### Table of change in volume per atom, distance to the site's neighbours and substitution energy for chlorine-doped crystals

We calculated change in volume per atom, distance to the site's neighbours and substitution energy for 11 chlorine-doped crystals. The method was PBEsol. The program was the unnamed code. The results are listed below.

| crystal | crystal structure | defect | change in volume (%) | mean distance to neighbours (Å) | substitution energy (eV) |
|---|---|---|---|---|---|
| SiGeO4 | Cmmm | Cl-doped, cell of 24 atoms | 8.9 | 2.1935 | 7.08 |
| GdTaO4 | C2/c | Cl-doped, cell of 24 atoms | 5.7 | 2.4282 | 4.84 |
| BP | wurtzite | Cl-doped, cell of 72 atoms | 0.7 | 2.2081 | 4.56 |
| GeSnO4 | P2/c | Cl-doped, cell of 24 atoms | 7.4 | 2.3720 | 4.25 |
| Ca2GeO4 | P2_1/c | Cl-doped, cell of 28 atoms | 5.3 | 2.6298 | 3.56 |
| CaF2 | fluorite | Cl-doped, cell of 48 atoms | 2.9 | 2.5936 | 3.31 |
| WPbO4 | I4_1/a | Cl-doped, cell of 24 atoms | 4.7 | 2.3667 | 3.04 |
| BiFeO3 | R3c | Cl-doped, cell of 30 atoms | 6.2 | 2.6784 | 2.05 |
| Hf5Te4 | I4/m | Cl-doped, cell of 27 atoms | -1.4 | 2.7683 | 0.51 |
| MnSe | Immm | Cl-doped, +2% biaxial strain in the (11-20) plane, cell of 36 atoms | -0.5 | 2.8264 | 0.10 |
| Ag2HgSnSe2S2 | C2 | Cl-doped, cell of 32 atoms | 1.6 | 2.9897 | -0.12 |

The substitution energies mostly run against the distances to the site's neighbours. A crystal with a larger distance to the site's neighbours usually has a lower substitution energy. Cl-doped GdTaO4 and Cl-doped WPbO4 are one exception to this. The distance to the site's neighbours of Cl-doped GdTaO4 is larger (2.4282 Å against 2.3667 Å). Its substitution energy is higher (4.84 eV against 3.04 eV). The distance to the site's neighbours ranges from 2.1935 Å for Cl-doped SiGeO4 to 2.9897 Å for Cl-doped Ag2HgSnSe2S2. For the 6 crystals that contain oxygen, the distance to the site's neighbours averages 2.4448 Å. For all others it averages 2.6772 Å. The defects carry no charge. Atoms added or removed are taken from or given to the pure elements.